The table below lists the substitution energy and maximum gap near the Fermi level of 8 chlorine-doped crystals, as calculated with PBE in GPAW.

| crystal | crystal structure | defect | substitution energy (eV) | max. gap near the Fermi level (eV) |
|---|---|---|---|---|
| Ga2S3 | Cc | Cl-doped, cell of 30 atoms | 0.5 | 1.20 |
| FeS2 | Pnnm | Cl-doped, cell of 24 atoms | 1.2 | 0.34 |
| CsK3Br4 | Im-3m | Cl-doped, cell of 32 atoms | −0.2 | 3.87 |
| ZnTe | zinc blende | Cl-doped, cell of 32 atoms | 0.6 | 0.97 |
| MgHgS2 | R3m | Cl-doped, cell of 28 atoms | 0.2 | 0.63 |
| Zn3SeS2 | Cm | Cl-doped, cell of 36 atoms | 1.2 | 1.63 |
| Mg2SeS | F-43m | Cl-doped, cell of 32 atoms | 1.5 | 2.47 |
| Zn3CdSeS3 | Cm | Cl-doped, +1.6% biaxial strain in the (001) plane, cell of 32 atoms | 1.0 | 1.30 |

The substitution energies range from −0.2 eV for Cl-doped CsK3Br4 to 1.5 eV for Cl-doped Mg2SeS. The substitution energies and maximum gaps near the Fermi level in the table show no consistent connection. Averaged over the 3 crystals that contain selenium, the substitution energy is 1.2 eV. For the remaining crystals the mean is 0.5 eV.

Energies are given for neutral defects, with the pure elements as reference for the exchanged atoms.